For this exercise we took 9 crystals that contain selenium and calculated their volume per atom and band gap with r2SCAN, using VASP. The results are in the table. We did not calculate the mean atomic mass. It came straight from the formula of each crystal.

| crystal | structure | volume per atom (Å³) | band gap (eV) | mean atomic mass (u) |
|---|---|---|---|---|
| Sc4TeSeO4 | Cmmm | 15.61 | 0.98 | 45.0 |
| Zn8Se3S5 | P3m1 | 20.71 | 2.03 | 57.5 |
| ZnCu2GeSe2S2 | Fmm2 | 20.09 | 0.40 | 60.9 |
| AlSe | rock salt | 20.04 | 0.00 | 53.0 |
| Zn3Cd3Te4SeS | P1 | 29.03 | 0.74 | 96.2 |
| Cd8SeS7 | P2/m | 20.68 | 0.44 | 75.2 |
| PtGe3TeSe3 | P4/mmm | 21.51 | 0.00 | 97.2 |
| IrSe2 | rutile | 20.82 | 0.00 | 116.7 |
| NbCu3Se4 | I-42m | 21.79 | 0.33 | 74.9 |

Of all the crystals, Zn3Cd3Te4SeS had the largest volume per atom (29.03 Å³), while Sc4TeSeO4 had the smallest (15.61 Å³). As a rule, a higher mean atomic mass went along with a larger volume per atom in this table. The rule was a tendency, and it had exceptions. The trend breaks for IrSe2 and Zn3Cd3Te4SeS. Although the mean atomic mass of IrSe2 is higher (116.7 u, compared with 96.2 u for Zn3Cd3Te4SeS), the volume per atom of IrSe2 is smaller (20.82 Å³, compared with 29.03 Å³). A close look at Zn3Cd3Te4SeS and PtGe3TeSe3 was useful. Their mean atomic mass was almost equal, 96.2 u and 97.2 u, yet the volume per atom was 29.03 Å³ for Zn3Cd3Te4SeS and 21.51 Å³ for PtGe3TeSe3.